Table of minimum direct gap and mean nearest-neighbour distance for crystals that contain aluminium

The minimum direct gap and mean nearest-neighbour distance given here for 10 crystals that contain aluminium come from LDA calculations in GPAW.

| crystal | minimum direct gap (eV) | mean nearest-neighbour distance (Å) |
|---|---|---|
| AlN (NiAs type) | 5.45 | 2.024 |
| Al2GaN3 (I-4m2) | 3.36 | 1.895 |
| LaTiAlGeO6 (F-43m) | 2.67 | 2.026 |
| LiAlBr4 (Cmmm) | 2.28 | 2.480 |
| Al3AsP2 (Imm2) | 1.44 | 2.366 |
| Al2GeSe (I-42d) | 1.28 | 2.442 |
| Al2Os (I4/mmm) | 1.19 | 2.585 |
| ScAlGa2S6 (R3) | 1.02 | 2.385 |
| Al4SbAs2P (Amm2) | 0.65 | 2.426 |
| AlInSbP (Pmm2) | 0.35 | 2.497 |

As a rule, the minimum direct gap is smaller where the mean nearest-neighbour distance is larger. LiAlBr4 and ScAlGa2S6 run against the tendency. LiAlBr4 has the larger mean nearest-neighbour distance, 2.480 Å against 2.385 Å, yet the larger minimum direct gap, 2.28 eV against 1.02 eV. Likewise, the mean nearest-neighbour distance of Al2Os is larger than that of Al4SbAs2P (2.585 Å against 2.426 Å), while its minimum direct gap is larger (1.19 eV against 0.65 eV). For AlN the mean nearest-neighbour distance is 2.024 Å and the minimum direct gap is 5.45 eV. For LaTiAlGeO6 they are 2.026 Å and 2.67 eV, so only the minimum direct gap differs clearly. Of these crystals, AlN has the largest minimum direct gap, at 5.45 eV, and AlInSbP the smallest minimum direct gap, at 0.35 eV. Of the crystals, 3 contain phosphorus. Their mean minimum direct gap is 0.81 eV, against 2.46 eV for the rest.